## Surface energy and mean nearest-neighbour distance of films with (110) faces

Listed below are 13 films with (110) faces together with their surface energy and mean nearest-neighbour distance. All values were obtained from PET-OMAD-S calculations performed in UPET 0.3.1.

\begin{tabular}{lrrrr}
\hline
crystal & crystal structure & film & surface energy (J/m²) & mean nearest-neighbour distance (Å) \\
\hline
BN(110) & zinc blende & 11.5 Å & 3.0 & 1.5262 \\
MoB(110) & I4\_1/amd & 5.5 Å & 3.0 & 2.0395 \\
Rh(110) & fcc & 10.7 Å & 2.6 & 2.5906 \\
TiZnPd2(110) & P4/mmm & 4.6 Å & 1.3 & 2.5564 \\
HfFeSe(110) & half-Heusler & 6.1 Å & 1.3 & 2.4129 \\
InN(110) & zinc blende & 3.6 Å & 1.2 & 2.0512 \\
VGaS4(110) & Cmcm & 5.6 Å & 0.8 & 2.1470 \\
AlAu2(110) & I4/mmm & 11.7 Å & 0.8 & 2.7241 \\
Li3Hg(110) & Fm-3m & 6.9 Å & 0.6 & 2.7239 \\
CdAgSb(110) & half-Heusler & 9.3 Å & 0.6 & 2.7992 \\
ZnCdTe2(110) & I-42d & 6.7 Å & 0.3 & 2.6327 \\
SrMgSe2(110) & P4/mmm & 14.8 Å & 0.2 & 2.8166 \\
LiAsSe2(110) & C2/m & 5.4 Å & 0.2 & 2.4360 \\
\hline
\end{tabular}

Of the crystals listed, SrMgSe2(110) has the largest mean nearest-neighbour distance (2.8166 Å) and BN(110) the smallest (1.5262 Å). In general, a larger mean nearest-neighbour distance is accompanied by a lower surface energy, with some exceptions. One case that departs from this is AlAu2(110), whose mean nearest-neighbour distance of 2.7241 Å exceeds the 2.4360 Å of LiAsSe2(110), while its surface energy of 0.8 J/m² is higher than the 0.2 J/m² of LiAsSe2(110). Although their mean nearest-neighbour distance is almost equal, 2.5906 Å for Rh(110) and 2.6327 Å for ZnCdTe2(110), the surface energy differs markedly: 2.6 J/m² against 0.3 J/m².